Computed change in volume per atom, distance to the site's neighbours and density of states near the Fermi level, point defects in crystals that contain tantalum

The table below lists the change in volume per atom, distance to the site's neighbours and density of states near the Fermi level of 9 point defects in crystals that contain tantalum, which we calculate with PBE in VASP.

```
crystal    crystal structure                      defect  change in volume (%)  mean distance to neighbours (Å)  DOS within 0.4 eV of the Fermi level (states/eV per atom)
TaNb2N3               Pmn2_1                     8.33% S                   3.5                             2.35                                                        0.1
Ba2HfTaO6             P4/mmm                     8.33% N                   0.2                             2.01                                                        0.1
ZrTaC2                P4/mmm  Nb-doped, cell of 32 atoms                   0.1                             2.31                                                        0.3
TaMoN2              P6_3/mmc   O-doped, cell of 32 atoms                   0.5                             2.29                                                        0.3
Ta2W3N5                P-6m2                     6.67% C                   0.3                             2.22                                                        0.4
ZrTaB2                  R-3m                      25% Cl                  16.7                             3.05                                                        0.5
Ta4Zn5                I4/mmm                    6.67% Ag                   0.8                             2.93                                                        0.5
TaWMo2                  Cmm2                      25% Ti                  -0.7                             2.79                                                        0.6
Ta                       bcc                    1.85% Hf                   0.2                             2.93                                                        1.3
```

Of all crystals in the table, ZrTaB2 with 25% Cl has the largest distance to the site's neighbours (3.05 Å) and Ba2HfTaO6 with 8.33% N the smallest (2.01 Å). As a rule, where the density of states near the Fermi level is higher, the distance to the site's neighbours is larger too. One departure is seen for Ta2W3N5 with 6.67% C, whose density of states near the Fermi level of 0.4 states/eV per atom is higher than the 0.1 states/eV per atom of TaNb2N3 with 8.33% S, while its distance to the site's neighbours of 2.22 Å is smaller than the 2.35 Å of TaNb2N3 with 8.33% S. A mean distance to the site's neighbours of 2.29 Å holds for the 3 crystals that contain nitrogen, against 2.67 Å for the remaining ones.